Computed mean nearest-neighbour distance and surface energy of films with (10-10) faces

For 12 films with (10-10) faces we calculated the mean nearest-neighbour distance and surface energy with PET-OMat-S+D3(BJ) in UPET 0.3.1, and the results are gathered in the table below.

| crystal | crystal structure | film | mean nearest-neighbour distance (Å) | surface energy (J/m²) |
|---|---|---|---|---|
| CdTe(10-10) | wurtzite | 8.1 Å | 2.78 | 0.321 |
| CdSe(10-10) | wurtzite | 3.7 Å | 2.60 | 0.368 |
| MgCd2Se3(10-10) | P6_3mc | 11.3 Å | 2.58 | 0.458 |
| BaNaBi(10-10) | P-62m | 22.3 Å | 3.36 | 0.613 |
| GaAs(10-10) | wurtzite | 13.8 Å | 2.44 | 0.718 |
| Ga3As2P(10-10) | P6_3mc | 6.8 Å | 2.38 | 0.753 |
| Al6SbAs5(10-10) | P31m | 18.3 Å | 2.46 | 0.856 |
| ZnO(10-10) | wurtzite | 11.2 Å | 1.94 | 1.173 |
| LiMgP(10-10) | P-62m | 5.7 Å | 2.45 | 1.355 |
| InN(10-10) | wurtzite | 12.4 Å | 2.13 | 1.502 |
| AlN(10-10) | P6_3/mmc | 11.4 Å | 1.89 | 2.335 |
| Sc2InN3(10-10) | P-3m1 | 11.1 Å | 2.13 | 3.201 |

On the whole, the mean nearest-neighbour distance runs against the surface energy: where the surface energy is higher, the mean nearest-neighbour distance tends to be smaller. One exception to this is BaNaBi(10-10), which has a higher surface energy than CdSe(10-10) (0.613 J/m² against 0.368 J/m²), yet its mean nearest-neighbour distance of 3.36 Å is larger than the 2.60 Å of CdSe(10-10). Likewise, Al6SbAs5(10-10) has a higher surface energy than GaAs(10-10), with 0.856 J/m² against 0.718 J/m², and still its mean nearest-neighbour distance of 2.46 Å is larger than the 2.44 Å found for GaAs(10-10). The highest surface energy in the table belongs to Sc2InN3(10-10) (3.201 J/m²), and the lowest to CdTe(10-10) (0.321 J/m²).